The table lists 10 crystals of space group Cmm2 with their Poisson's ratio, transverse speed of sound and volume per atom. We calculated these values with PET-OMat-S, using UPET.

```
crystal,Poisson's ratio,transverse speed of sound (km/s),volume per atom (Å³)
Fe7CoB4,0.27,4.06,8.987
Hf2NbAlO8,0.28,3.79,11.726
Hf2TiNbO8,0.30,3.67,12.119
HfTaNbVO8,0.31,3.44,12.217
MnCo7,0.14,3.25,10.879
Co7Cu,0.29,3.04,10.930
Si5Sn3,0.25,2.99,25.664
Si3Ge2SnC2,0.31,2.98,16.722
TaNbNiMo3,0.36,2.50,15.744
Mg3Zn3Cd2Se8,0.32,2.10,26.348
```

Mg3Zn3Cd2Se8 has the largest volume per atom in the table, at 26.348 Å³. Fe7CoB4 has the smallest, at 8.987 Å³. We observe an inverse trend between the volume per atom and the transverse speed of sound. Exceptions may occur.

Compare Hf2NbAlO8 with MnCo7. The volume per atom is larger for Hf2NbAlO8 (11.726 Å³ against 10.879 Å³). The transverse speed of sound is higher for Hf2NbAlO8 (3.79 km/s against 3.25 km/s). The trend likewise fails for Hf2TiNbO8 and Co7Cu. With 12.119 Å³ against 10.930 Å³, Hf2TiNbO8 has the larger volume per atom. The transverse speed of sound of Hf2TiNbO8 (3.67 km/s) is still higher than that of Co7Cu (3.04 km/s).